Work function, surface energy and band gap of films that contain indium

The numbers below are calculated, not measured. They give work function, surface energy and band gap for 9 films that contain indium, from PBE runs in VASP.

```
crystal          crystal structure    film  work function (eV)  surface energy (J/m²)  band gap (eV)
Ca2InN(001)                   Cmcm   5.0 Å                2.97                   0.54          0.000
In3Ag2(10-10)                P-3m1   8.3 Å                4.00                   0.51          0.000
InNiAuSn(11-20)               P3m1   8.4 Å                4.34                   0.83          0.000
In2Ni(101)                  I4/mcm   4.2 Å                4.07                   0.72          0.000
Li3In(100)                  I4/mmm   4.2 Å                3.16                   0.58          0.000
In2Te3(11-20)                 R-3m   6.4 Å                4.87                   0.32          0.000
In2Au(110)            antifluorite   7.1 Å                4.03                   0.50          0.000
SrGa2In2(010)                 Imm2   9.8 Å                3.74                   0.45          0.000
GaInPt(110)           half-Heusler  11.1 Å                4.35                   0.79          0.000
```

Work function and surface energy don't seem related here. Neither one tells you much about the other. Of all these crystals, InNiAuSn(11-20) has the highest surface energy and In2Te3(11-20) the lowest. The values are 0.83 J/m² and 0.32 J/m².